Set: 17 point defects in crystals that contain strontium. Quantities: change in volume per atom and distance to the site's neighbours. Source: MACE-MPA-0 calculations in MACE 0.3.16.

| crystal | crystal structure | defect | change in volume (%) | mean distance to neighbours (Å) |
|---|---|---|---|---|
| SrSiO3 | cubic perovskite | Bi-doped, cell of 40 atoms | 17.386 | 2.315 |
| Sr3HfTi2O9 | P-3m1 | Bi-doped, cell of 30 atoms | 6.801 | 2.233 |
| BaSrCl2F2 | Imma | I-doped, cell of 24 atoms | 4.712 | 3.440 |
| SrB4S7 | Pmn2_1 | 7.14% As | 1.969 | 2.045 |
| BaSrBrN | R3m | C-doped, cell of 28 atoms | 1.443 | 2.799 |
| Sr2Cu6P5 | I4/mmm | As-doped, cell of 26 atoms | 1.423 | 2.553 |
| SrRuO3 | I4/mcm | 16.7% N | 1.088 | 1.828 |
| SrNi2Ge | P6_3/mmc | Ag-doped, cell of 32 atoms | 1.085 | 2.617 |
| Sr3Sn2O7 | Cmcm | Nb-doped, cell of 24 atoms | 0.268 | 2.031 |
| BaSrRu2O6 | Amm2 | N-doped, cell of 30 atoms | 0.098 | 1.810 |
| SrIr2 | cubic Laves | 6.25% Ru | 0.038 | 2.713 |
| BaSrCa2Sn2 | Pmn2_1 | Y-doped, cell of 24 atoms | -0.545 | 3.159 |
| BaSrNb2O6 | Fm-3m | H-doped, cell of 30 atoms | -0.734 | 1.972 |
| SrLu2O4 | Cmcm | In-doped, cell of 28 atoms | -0.808 | 2.554 |
| SrCuSb | P6_3/mmc | Ge-doped, cell of 24 atoms | -0.983 | 2.484 |
| SrCu2As2 | P-3m1 | 25% S | -2.383 | 2.473 |
| Sr4Sb2O | I4/mmm | 25% Bi | -2.480 | 2.443 |

Of all entries, I-doped BaSrCl2F2 shows the largest distance to the site's neighbours, 3.440 Å. At the other end is N-doped BaSrRu2O6, with 1.810 Å. The change in volume per atom gives no useful guide to the distance to the site's neighbours for these crystals.

Mean distance to the site's neighbours: 2.148 Å for the 8 crystals that contain oxygen, 2.698 Å for the others. SrRuO3 with 16.7% N and Ag-doped SrNi2Ge have nearly the same change in volume per atom, 1.088 % and 1.085 %. Their distance to the site's neighbours differs clearly: 1.828 Å against 2.617 Å.